### Minimum optical phonon frequency, maximum zone-centre phonon frequency without LO shift and mean nearest-neighbour distance of crystals of two elements from calculation

The minimum optical phonon frequency, maximum zone-centre phonon frequency without LO shift and mean nearest-neighbour distance in this table belong to 6 crystals of two elements and result from calculations with PET-OMat-S in UPET.

| crystal | structure | min. optical phonon at Γ (cm⁻¹) | max. phonon at Γ, no LO shift (cm⁻¹) | mean nearest-neighbour distance (Å) |
|---|---|---|---|---|
| Si5Ge3 | Cm | 78.09 | 478.6 | 2.3918 |
| Mn3Co4 | R-3m | 83.12 | 304.5 | 2.4255 |
| NiMo | P4/nmm | 37.49 | 225.7 | 2.5596 |
| CoW7 | Im-3m | 88.37 | 221.3 | 2.7273 |
| GePb2 | P-3m1 | 19.00 | 163.9 | 2.7811 |
| Zr3Ag | Cu3Au type | 104.65 | 185.0 | 3.1188 |

The maximum zone-centre phonon frequency without LO shift ranges from 163.9 cm⁻¹ for GePb2 up to 478.6 cm⁻¹ for Si5Ge3. Sort the table by maximum zone-centre phonon frequency without LO shift, and the mean nearest-neighbour distance mostly decreases along it. Compare Zr3Ag and GePb2: the maximum zone-centre phonon frequency without LO shift is 185.0 cm⁻¹ for Zr3Ag and 163.9 cm⁻¹ for GePb2, while the mean nearest-neighbour distance is 3.1188 Å and 2.7811 Å. So Zr3Ag has the higher maximum zone-centre phonon frequency without LO shift but a larger mean nearest-neighbour distance.